Listed below are 7 crystals of space group I-4m2 together with their bulk modulus, minimum optical phonon frequency and band gap, as obtained from calculations with PBEsol in VASP.

```
crystal   bulk modulus (GPa)  min. optical phonon at Γ (cm⁻¹)  band gap (eV)
ZnHg2Se3                  55                               20          0.000
AlIn4P5                   71                               56          0.958
Al2InAs3                  66                               60          1.002
Al2InP3                   80                               84          1.461
GaIn2N3                  149                              102          0.000
Al3AsP2                   82                              102          1.353
Al2InN3                  178                              157          1.721
```

The crystals Al2InN3 and ZnHg2Se3 mark the two ends of the range in minimum optical phonon frequency, with 157 cm⁻¹ and 20 cm⁻¹, respectively. The data suggest that minimum optical phonon frequency and bulk modulus are linked, in the sense that a higher bulk modulus is mostly found together with a higher minimum optical phonon frequency. The trend does not hold for all pairs. The minimum optical phonon frequency of Al2InAs3 is higher than that of AlIn4P5 (60 cm⁻¹ against 56 cm⁻¹), but its bulk modulus is lower (66 GPa against 71 GPa). Descending one group of the periodic table in the series Al2InN3 157 cm⁻¹, Al2InP3 84 cm⁻¹, Al2InAs3 60 cm⁻¹, the minimum optical phonon frequency decreases at every step.

The band gaps reported here are from PBEsol, which usually gives smaller values than measurement.